A table of band gap, electron affinity and ionisation energy for films that contain nitrogen

The table below gives the band gap, electron affinity and ionisation energy for 15 films that contain nitrogen. All numbers come from PW91 calculations run in SIESTA. A relaxation with PBEsol was done first. The calculations here use the resulting structures.

| crystal | crystal structure | film | band gap (eV) | electron affinity (eV) | ionisation energy (eV) |
|---|---|---|---|---|---|
| BN(10-10) | wurtzite | 8.8 Å | 3.8 | 2.63 | 6.42 |
| Si2N2O(010) | Cmc2_1 | 8.3 Å | 3.0 | 3.53 | 6.57 |
| AlBN2(11-20) | R3m | 5.7 Å | 2.7 | 2.63 | 5.34 |
| Ga2AsN(11-20) | P3m1 | 3.6 Å | 2.1 | 3.17 | 5.23 |
| TiSiN2O(010) | Cc | 5.8 Å | 1.9 | 3.17 | 5.10 |
| Al2PN(11-20) | P3m1 | 6.9 Å | 1.6 | 3.64 | 5.22 |
| MgGeN2(100) | Pna2_1 | 5.5 Å | 1.6 | 3.16 | 4.73 |
| Ge3N4(0001) | P6_3/m | 6.2 Å | 1.1 | 4.96 | 6.09 |
| YSc2InN4(100) | I-4m2 | 4.6 Å | 1.1 | 2.28 | 3.35 |
| AlIn2N3(100) | Cmc2_1 | 15.3 Å | 1.0 | 4.15 | 5.12 |
| Sc3Ga2N5(100) | C2/m | 18.0 Å | 0.9 | 3.18 | 4.08 |
| Y2ScGaN4(010) | Cm | 8.1 Å | 0.6 | 2.50 | 3.13 |
| GaInN2(010) | Pmc2_1 | 11.7 Å | 0.6 | 4.39 | 5.00 |
| Al5In2N7(110) | – | 11 Å, In at the surface | 0.5 | 3.95 | 4.48 |
| B2PN(11-20) | R3m | 7.2 Å | 0.2 | 4.75 | 4.94 |

The table spans values of the band gap from 0.2 eV to 3.8 eV. The top value is found for BN(10-10). The bottom value is found for B2PN(11-20). When the band gap is larger, the ionisation energy is usually higher too. One exception can be seen when YSc2InN4(100) is compared with GaInN2(010). YSc2InN4(100) has the larger band gap, 1.1 eV against 0.6 eV. But its ionisation energy is lower, 3.35 eV against 5.00 eV. Another case is TiSiN2O(010) compared with Ge3N4(0001). Here TiSiN2O(010) has 1.9 eV for the band gap and Ge3N4(0001) has 1.1 eV. For the ionisation energy, the value of TiSiN2O(010) is 5.10 eV and that of Ge3N4(0001) is 6.09 eV. This means that TiSiN2O(010) has the larger band gap but a lower ionisation energy. Of the crystals in the table, 4 contain indium. Their mean band gap is 0.8 eV. The mean band gap of all others is 1.8 eV.